Using VASP with PBEsol, the defect formation energy, outward shift of the neighbours and gap between filled and empty levels were calculated for 13 point defects in crystals that contain lanthanum, and the results are collected below.

| crystal | crystal structure | defect | defect formation energy (eV) | mean outward shift of neighbours (Å) | gap between filled and empty levels (eV) |
|---|---|---|---|---|---|
| LaAsTe | Pnma | As-on-Te antisite, cell of 24 atoms | 1.32 | -0.1 | 0.000 |
| La3Al3N2O6 | Cm | Al vacancy (4-fold site), cell of 27 atoms | 8.48 | 0.4 | 0.000 |
| LaCuO2 | R-3m | La vacancy, cell of 31 atoms | 10.94 | 0.3 | 0.000 |
| LaCI | – | La vacancy, sheet, cell of 23 atoms | 4.75 | 0.2 | 0.000 |
| SrLaGaO4 | Imm2 | Ga-on-Sr antisite, −1.5% biaxial strain in the (100) plane, cell of 35 atoms | 4.71 | 0.0 | 0.539 |
| LaIO | P4/nmm | O vacancy, cell of 23 atoms | 6.60 | 0.1 | 0.805 |
| LaYNb2O8 | C2 | La-on-Nb antisite (site 1 of 2), cell of 24 atoms | 4.21 | 0.4 | 0.000 |
| LaTaSi2O8 | I-4m2 | O vacancy (site 1 of 2), cell of 35 atoms | 5.51 | -0.1 | 1.521 |
| La3YO6 | P3m1 | O vacancy (site 4 of 6), cell of 29 atoms | 6.53 | 0.1 | 0.764 |
| La5YO9 | Cm | O vacancy (site 9 of 9), cell of 29 atoms | 6.48 | 0.0 | 0.486 |
| LaYO3 | P3m1 | O vacancy (3-fold site), cell of 29 atoms | 6.47 | 0.1 | 0.984 |
| BaLaAlO4 | I4mm | Ba vacancy, cell of 34 atoms | 8.08 | 0.1 | 0.000 |
| LaYTa2O8 | C2 | Ta vacancy (site 2 of 2), cell of 23 atoms | 13.07 | -0.5 | 0.452 |

The defect formation energy and the outward shift of the neighbours of these crystals do not appear to be related in any systematic way. Of all entries, the defect formation energy is highest for the Ta vacancy in LaYTa2O8, at 13.07 eV, and lowest for the As-on-Te antisite in LaAsTe, at 1.32 eV.

Each defect is taken to be neutral, and the reference for exchanged atoms is the pure elements.